Using VASP with PBE, we calculated the volume per atom and density of 8 crystals that contain erbium. The table summarises these values. We should keep in mind that the mean atomic mass comes from the formula alone, not from the calculations.

| crystal | structure | mean atomic mass (u) | volume per atom (Å³) | density (g/cm³) |
|---|---|---|---|---|
| Cs4ErTe | P6/mmm | 137.8 | 54.14 | 4.2 |
| Ba4Er | Pm-3m | 143.3 | 63.21 | 3.8 |
| NaErBr4 | P4/mmm | 85.0 | 29.65 | 4.8 |
| ErSc2Sb3 | P-6m2 | 103.7 | 33.40 | 5.2 |
| Ba4Er | R3m | 143.3 | 57.66 | 4.1 |
| BaErB4 | P6/mmm | 58.0 | 13.62 | 7.1 |
| ErNb2 | P6/mmm | 117.7 | 21.59 | 9.1 |
| Sr4Er | Pm-3m | 103.5 | 51.63 | 3.3 |

For the density, the two extremes are ErNb2, at 9.1 g/cm³, and Sr4Er, at 3.3 g/cm³. Crystals with a larger volume per atom mostly have a lower density, although this is a tendency rather than a strict rule. Not every pair follows this. Although Ba4Er (R3m) has a larger volume per atom than Sr4Er (57.66 Å³ against 51.63 Å³), its density is higher (4.1 g/cm³ against 3.3 g/cm³). The higher density of Ba4Er (R3m) comes entirely from the mass of its atoms. Their mean atomic mass is 143.3 u, whereas for Sr4Er it is 103.5 u, and this difference is large enough to offset the larger volume per atom of Ba4Er (R3m).